We take 13 crystals that contain sulfur and compare their volume per atom and band gap, calculated with PBE using VASP 6.6.1. The mean atomic mass is not a calculated result. It follows directly from the formula. Band gaps from PBE are usually smaller than measured ones.

| crystal | structure | volume per atom (Å³) | mean atomic mass (u) | band gap (eV) |
|---|---|---|---|---|
| PbS | P6_3/mmc | 33.005 | 119.6 | 1.44 |
| MgHg5Se3S3 | P3m1 | 28.191 | 113.4 | 0.00 |
| Hf2As2S | P-3m1 | 24.209 | 107.8 | 0.20 |
| In2Ge2Te4S | Cm | 28.975 | 101.9 | 0.00 |
| In2SnTe2S2 | I-4m2 | 28.348 | 95.4 | 0.00 |
| Cd5Se4S | I-4m2 | 29.032 | 91.0 | 0.56 |
| Ba3ZnP2S | P4/mmm | 34.089 | 81.6 | 0.33 |
| Ga2Ag2TeS3 | C2 | 24.228 | 72.4 | 0.71 |
| Ge6Se5S | C2/m | 22.271 | 71.9 | 0.00 |
| Zn2SeS | Pmn2_1 | 21.828 | 60.4 | 1.42 |
| MgZn2Cd2S5 | C2/m | 18.659 | 54.0 | 0.25 |
| ZrTiS4 | P2_12_12 | 21.107 | 44.6 | 0.60 |
| NaVS2 | P-3m1 | 18.303 | 34.5 | 0.00 |

Plot band gap against volume per atom for this set and you get a scatter without an obvious trend.